## Sheets that contain selenium: band gap, effective hole mass and ionisation energy

For 10 sheets that contain selenium, the band gap, effective hole mass and ionisation energy were calculated with r2SCAN using VASP 6.6.1, and the results are collected below. Each crystal structure had first been relaxed with PBE+D3(BJ), and these calculations build on that.

| crystal | form | band gap (eV) | hole mass (mₑ) | ionisation energy (eV) |
|---|---|---|---|---|
| WMoSe4 | 3 layers | 1.08 | 0.89 | 5.099 |
| MoSe2 | 3 layers | 1.04 | 0.90 | 5.160 |
| Bi2Sb4Te6Se3 | single layer | 1.00 | 0.47 | 5.231 |
| As2Se3 | 3 layers | 1.26 | 0.38 | 5.258 |
| BiSb3Te2Se4 | 2 layers | 0.70 | 1.42 | 5.341 |
| MgIn2Se4 | 2 layers | 1.04 | 1.28 | 5.607 |
| WMoSe2S2 | single layer | 1.80 | 0.53 | 5.656 |
| Mo2SeS3 | 2 layers | 1.35 | 1.22 | 5.818 |
| ZrSe2 | 4 layers | 0.50 | 0.20 | 5.818 |
| SnSe2 | 4 layers | 0.85 | 1.11 | 6.168 |

Looking at the ionisation energy, WMoSe4 is at the low end of the table with 5.099 eV and SnSe2 at the high end with 6.168 eV. The ionisation energy and the band gap vary largely independently of each other across the table.